This table holds density of states near the Fermi level and work function of 15 films that contain silicon. Each value is a PBEsol result from the unnamed code.

\begin{tabular}{lrrrr}
\hline
crystal & crystal structure & film & DOS within 0.2 eV of the Fermi level (states/eV per atom) & work function (eV) \\
\hline
IrRuSiGe(110) & P4mm & 10.3 Å & 0.51 & 4.934 \\
Si2GeC(100) & Pmn2\_1 & 5.1 Å & 0.44 & 4.870 \\
Si3GeC(010) & Cm & 5.3 Å & 0.25 & 4.789 \\
Ni3Si(311) & Cu3Au type & 7.3 Å & 0.94 & 4.774 \\
CoNi2PtSi4(010) & – & 12 Å, Co at the surface & 0.44 & 4.731 \\
Ni2SiGe(100) & – & 9 Å, Ge at the surface & 0.37 & 4.678 \\
TiReSi(10-10) & P-62m & 7.8 Å & 0.77 & 4.604 \\
NiSi(001) & Pmmn & 18.7 Å & 0.36 & 4.592 \\
W3Si5Ge(100) & Fmm2 & 9.1 Å & 0.54 & 4.445 \\
TaSiC2(11-20) & R3m & 9.6 Å & 0.25 & 4.079 \\
Hf2TaSi2(100) & – & 14 Å, Hf at the surface & 0.70 & 4.045 \\
Co3Ru3Si3Ge2Pb(100) & – & 14 Å, Pb at the surface & 0.60 & 3.917 \\
Th3ScSi2Ge2(010) & – & 12 Å, Sc at the surface & 0.93 & 3.722 \\
LiAlSi(001) & P4/nmm & 19.9 Å & 0.17 & 3.151 \\
LaFeSi(100) & P4/nmm & 6.1 Å & 1.03 & 2.705 \\
\hline
\end{tabular}

Across these crystals, work function does not follow density of states near the Fermi level in any clear way. IrRuSiGe(110) has the largest work function in the table, 4.934 eV. LaFeSi(100) has the smallest, 2.705 eV. Compare Ni3Si(311) (density of states near the Fermi level 0.94 states/eV per atom, work function 4.774 eV) with Th3ScSi2Ge2(010) (density of states near the Fermi level 0.93 states/eV per atom, work function 3.722 eV). Close in the first, clearly apart in the second. Mean work function: 4.694 eV for the 4 crystals that contain nickel, 4.115 eV for the others.